**Table of surface energy, density of states near the Fermi level and mean nearest-neighbour distance for films that contain silicon**

This entry collects 12 films that contain silicon. For each one I list the surface energy, density of states near the Fermi level and mean nearest-neighbour distance, calculated in VASP at the r2SCAN level.

```
crystal,crystal structure,film,surface energy (J/m²),DOS within 0.2 eV of the Fermi level (states/eV per atom),mean nearest-neighbour distance (Å)
Nb2MoSi6(001),C222,19.6 Å,2.229,0.447,2.55
ZrTiSi4(001),P2/c,6.4 Å,1.924,0.445,2.46
TiPdSi2(010),P2_1/m,5.3 Å,1.447,0.575,2.43
Mo2SiC(100),Pmn2_1,4.5 Å,2.652,0.557,2.12
V2SiC(11-20),R-3m,7.2 Å,2.397,0.837,2.11
Si4C(11-20),R3m,5.2 Å,1.119,0.165,2.08
NiSi(001),P2_13,6.7 Å,0.962,0.353,2.30
Mo2Si3Ge(010),Amm2,9.1 Å,2.132,0.398,2.54
NbSiC2(11-20),R3m,8.0 Å,1.809,0.249,1.90
CoNiSi2(010),Pmn2_1,5.2 Å,2.771,0.855,2.25
NbSi2(0001),P6_222,13.1 Å,2.402,0.609,2.57
NiRuSiGe(001),P2_1,4.6 Å,1.760,0.377,2.35
```

- The density of states near the Fermi level runs from 0.165 states/eV per atom for Si4C(11-20) up to 0.855 states/eV per atom for CoNiSi2(010).
- I see a tendency for the surface energy to be higher where the density of states near the Fermi level is higher.
- TiPdSi2(010) and Mo2Si3Ge(010) do not fit the trend: density of states near the Fermi level 0.575 states/eV per atom against 0.398 states/eV per atom, yet surface energy 1.447 J/m² against 2.132 J/m², so the surface energy of TiPdSi2(010) is lower.